**Crystals that contain nitrogen, calculated density and volume per atom**

Listed are 10 crystals that contain nitrogen with their density and volume per atom, as calculated with PET-MAD-S 1.6 in UPET 0.3.1.

| crystal | density (g/cm³) | volume per atom (Å³) |
|---|---|---|
| ZrTiN (Pmn2_1) | 5.97 | 14.200 |
| TaAgN2 (R-3m) | 9.77 | 13.456 |
| SrZn2N2 (P-3m1) | 6.10 | 13.425 |
| TaWN (P3m1) | 16.41 | 12.776 |
| YAl3N4 (Pm) | 3.85 | 12.171 |
| Al2InN3 (Cm) | 4.88 | 11.947 |
| AlIn3N4 (Cmmm) | 7.68 | 11.546 |
| Al5InN6 (P31m) | 4.14 | 11.159 |
| Al2BN3 (P6_3mc) | 3.30 | 8.952 |
| AlB5N6 (R3) | 3.47 | 6.586 |

- In most cases, the volume per atom increases as the density does.
- Against this tendency, TaWN has a higher density than ZrTiN (16.41 g/cm³ against 5.97 g/cm³) and still a smaller volume per atom (12.776 Å³ against 14.200 Å³).
- The density of a crystal is its mean atomic mass over its volume per atom, and with u and Å³ the quotient times 1.6605 is the density in g/cm³.
- The density is highest for TaWN, at 16.41 g/cm³, and lowest for Al2BN3, at 3.30 g/cm³.
- Separating the 6 crystals that contain aluminium gives a mean density of 4.55 g/cm³ for them and 9.56 g/cm³ for the rest.